The table lists the ionisation energy, minimum direct gap, layer spacing and energy above the bulk of 12 sheets that contain chlorine. All values were calculated with rev-vdW-DF2 in VASP.

```
crystal        form  ionisation energy (eV)  minimum direct gap (eV)  layer spacing (Å)  energy above the bulk (J/m²)
GeSnPCl    2 layers                    5.74                    1.289            10.5602                         0.282
PbHClO     2 layers                    6.10                    2.915             6.4983                         0.449
CoIrCl6    2 layers                    6.43                    0.907             5.6480                         0.240
CdSnCl4    2 layers                    6.95                    3.278             5.7839                         0.199
SnPbCl2O2  2 layers                    7.17                    2.470             8.3630                         0.169
Mg3ICl5    2 layers                    7.30                    4.692             6.2951                         0.170
BeCl2      2 layers                    7.78                    6.264             5.7051                         0.266
ZnCl2      3 layers                    7.95                    4.186             5.8331                         0.221
Zn3CdCl8   2 layers                    7.96                    4.003             5.8650                         0.213
AlClO      2 layers                    8.00                    5.957             7.8149                         0.226
CdCl2      2 layers                    8.12                    3.613             5.8863                         0.199
ScAlCl6    2 layers                    8.13                    3.753             5.8512                         0.199
```

The layer spacing and the minimum direct gap do not appear to be related in any clear way in these data. The layer spacing ranges from 5.6480 Å for CoIrCl6 to 10.5602 Å for GeSnPCl. CoIrCl6 and BeCl2 have nearly the same layer spacing, 5.6480 Å and 5.7051 Å. Their minimum direct gaps differ clearly, at 0.907 eV and 6.264 eV.